Table of volume per atom and density: crystals that contain gallium

Below are the volume per atom and density of 7 crystals that contain gallium, as calculated using PBEsol0 in VASP. The mean atomic mass is not a calculated result: it follows directly from the chemical formula.

```
crystal      structure  volume per atom (Å³)  density (g/cm³)  mean atomic mass (u)
AlGaTl2Se4       I-42m                  25.3            6.741                 102.7
GaTlSe2         I4/mcm                  25.3            7.085                 108.0
GaInCdSiAs4        I-4                  23.9            5.416                  78.1
Ga3InP4          P-43m                  21.0            4.422                  56.0
Ga3InAs4         P-43m                  23.4            5.537                  78.0
Ga2CdSiAs4       I-42m                  22.7            5.300                  72.5
Ga3InSb4         P-43m                  29.3            5.751                 101.4
```

At the top of the range for volume per atom is Ga3InSb4, with 29.3 Å³. At the bottom is Ga3InP4, with 21.0 Å³. On the whole, crystals with a larger volume per atom also have a higher mean atomic mass. This does not hold for every pair. Ga3InSb4 has the larger volume per atom (29.3 Å³ against 25.3 Å³ for GaTlSe2), yet its mean atomic mass is lower: 101.4 u against 108.0 u. In the series Ga3InP4 21.0 Å³, Ga3InAs4 23.4 Å³, Ga3InSb4 29.3 Å³, one element is replaced by the next one down its group, and the volume per atom increases every time.